# Table: band gaps of crystals of four elements

This table holds the calculated band gaps of 18 crystals of four elements. The calculations were done in ABINIT 10.8.3 at the LDA level. Before these calculations, all structures were relaxed with r2SCAN. No calculation is involved in the mean atomic mass. It is fixed by the formula.

```
crystal,structure,mean atomic mass (u),band gap (eV)
Al4As2PN,R3m,38,0.00
Rb8SiGeO8,P1,51,2.27
K2TaNbO6,Fm-3m,45,1.75
AlGa2SbN2,P3m1,53,0.00
Ba2SrHf3O9,P4/mmm,69,3.55
Ni2Ru5Si2Ge2,P3m1,75,0.00
Sr2ZrPbO6,Fm-3m,57,2.56
Ba2TlPCl2,P-6m2,97,0.52
Ti4AlInN2,P-6m2,45,0.00
SrGaSnH,P3m1,69,0.37
AlGa3As3P,Cm,61,0.77
ZrHfTi2O8,P422,41,2.91
BaZr2PbO6,Cm,62,3.33
Ga2CuSbS2,I-4m2,65,0.00
BaAl2SnO6,P4/mmm,41,0.00
ZrHfW2C4,C2/m,86,0.00
GaInAu2S4,I-42m,88,0.00
WSiSn2O8,R3m,48,1.78
```

If you sort the crystals by mean atomic mass, the band gap does not rise or fall in any clear pattern.